## Films that contain bismuth: electron affinity and surface energy

For 9 films that contain bismuth, the table gives electron affinity and surface energy. Everything in it was computed with PBEsol in GPAW.

```
crystal,crystal structure,film,electron affinity (eV),surface energy (J/m²)
ZnSnBi2(11-20),R3m,4.6 Å,4.1,0.379
BiAsO4(001),I4_1/a,11.6 Å,4.7,0.548
Al3InBi3As(010),Cm,11.1 Å,4.2,0.415
In5BiSb4(100),Imm2,7.0 Å,4.4,0.446
BiF3(010),Pnma,10.8 Å,3.7,0.341
TaBiTe4(100),Pmn2_1,7.8 Å,4.3,0.287
CaMg2Bi2(0001),P-3m1,22.8 Å,3.1,0.552
Al2GaBi3(010),Imm2,13.5 Å,4.2,0.499
LiBiTeSe(100),Pmn2_1,4.5 Å,3.7,0.193
```

I don't see any clear relation between the electron affinity and the surface energy in this table. BiAsO4(001) has the largest electron affinity in the table (4.7 eV), and CaMg2Bi2(0001) has the smallest electron affinity (3.1 eV).